Surface energy and work function across films that contain oxygen

This screening covered 9 films that contain oxygen. Their surface energy and work function were computed with PBEsol in SIESTA 5.4.2 and are collected in the table.

| crystal | crystal structure | film | surface energy (J/m²) | work function (eV) |
|---|---|---|---|---|
| WO2(100) | rutile | 12.5 Å | 1.93 | 5.75 |
| MgCu2O3(010) | Pmmn | 18.7 Å | 1.64 | 5.53 |
| LiTaO3(010) | Cmcm | 3.8 Å | 3.30 | 5.34 |
| CdO(110) | rock salt | 9.9 Å | 1.60 | 4.77 |
| TiVO4(100) | I-4m2 | 7.5 Å | 0.66 | 4.56 |
| RuO2(001) | rutile | 9.4 Å | 2.07 | 4.24 |
| SrYCoO4(100) | I4mm | 5.5 Å | 1.43 | 3.19 |
| LiTi2O4(010) | Imm2 | 10.0 Å | 0.82 | 3.03 |
| Ba2CuO3(001) | Immm | 13.0 Å | 0.54 | 1.31 |

Where the surface energy is higher, the work function is usually larger too. The rule does not hold for every pair. Although LiTaO3(010) has the higher surface energy (3.30 J/m², compared with 1.93 J/m² for WO2(100)), its work function of 5.34 eV is smaller than the 5.75 eV of WO2(100). At the two ends of the work function range stand WO2(100), at the top with 5.75 eV, and Ba2CuO3(001), at the bottom with 1.31 eV.